## Crystals of space group P321: mean nearest-neighbour distance, density and band gap

I calculated the mean nearest-neighbour distance, density and band gap of 16 crystals of space group P321 with PBE, using VASP, and the values are collected in the table below. The mean atomic mass is not something I calculated. It follows directly from the formula.

```
crystal         mean nearest-neighbour distance (Å)  mean atomic mass (u)  density (g/cm³)  band gap (eV)
SiCO4                                        1.4837                  17.3             2.48           5.63
SiGeO4                                       1.6742                  27.5             2.65           3.66
TiSiO4                                       1.7049                  23.3             2.03           3.54
ZrSiO4                                       1.7655                  30.6             2.45           4.66
Ba3Zn3P2TeO14                                1.8618                  44.4             4.92           2.87
Ba3Zn3As2TeO14                               1.9380                  48.2             5.09           2.35
Zn3WPb3Sb2O14                                1.9853                  63.9             6.60           2.35
Hg3WPb3Sb2O14                                2.0206                  81.5             7.22           1.74
NbMoN2                                       2.0623                  54.2             7.94           0.00
TaNbN2                                       2.0963                  75.5            10.75           0.00
ZrTiO2                                       2.1116                  42.8             6.00           0.00
AlCl3                                        2.3561                  33.3             2.50           2.53
Fe4Co3Ni3Pd2                                 2.5422                  65.8             9.05           0.00
Zn3Cu7Au2                                    2.6263                  86.2            10.49           0.00
Zn3Cu5Au4                                    2.6808                 108.5            12.17           0.00
Cs3Sb2Cl9                                    2.8706                  68.7             3.18           2.41
```

There is a loose tendency for crystals with a larger band gap to have a lower density. SiCO4 and TiSiO4 don't fit the trend. Although SiCO4 has the larger band gap (5.63 eV versus 3.54 eV), its density is higher: 2.48 g/cm³ against 2.03 g/cm³. A further case is Hg3WPb3Sb2O14 compared with ZrTiO2. With 1.74 eV against 0.00 eV, Hg3WPb3Sb2O14 has a larger band gap, though its density is higher, at 7.22 g/cm³ for Hg3WPb3Sb2O14 and 6.00 g/cm³ for ZrTiO2. The density ranges from 2.03 g/cm³ for TiSiO4 up to 12.17 g/cm³ for Zn3Cu5Au4. The 4 crystals that contain silicon have a mean density of 2.40 g/cm³. For the others it is 7.16 g/cm³.